### Comparing densities of states near the Fermi level across crystals of space group I4/mmm

I calculated the densities of states near the Fermi level of 9 crystals of space group I4/mmm with r2SCAN. The program used was GPAW 26.7.0. The results are collected in the table. The crystal structures had been relaxed with PBEsol before these calculations. Unlike the other values, the mean atomic mass is not a result of the calculations. It is taken from the formula.

```
crystal   mean atomic mass (u)  DOS within 0.2 eV of the Fermi level (states/eV per atom)
HfH2                     60.17                                                      0.152
ZrH2                     31.08                                                      0.176
LaCu2Ge2                 82.25                                                      0.266
TiH2                     16.63                                                      0.320
YNi2Si2                  52.49                                                      0.575
LaCo2Si2                 62.59                                                      0.576
BaNi2As2                 80.91                                                      0.714
ScCu2PS2                 44.52                                                      0.723
YFe2Si2                  51.35                                                      0.825
```

There is no obvious pattern linking the density of states near the Fermi level to the mean atomic mass in these data. Of the crystals in the table, 3 contain hydrogen. Their mean density of states near the Fermi level is 0.216 states/eV per atom. The mean density of states near the Fermi level of all others is 0.613 states/eV per atom. Of all crystals in the table, YFe2Si2 has the highest density of states near the Fermi level, at 0.825 states/eV per atom. HfH2 has the lowest density of states near the Fermi level, at 0.152 states/eV per atom. BaNi2As2 has a density of states near the Fermi level of 0.714 states/eV per atom, and ScCu2PS2 has 0.723 states/eV per atom. These are nearly the same. Their values of mean atomic mass, 80.91 u and 44.52 u, are clearly different.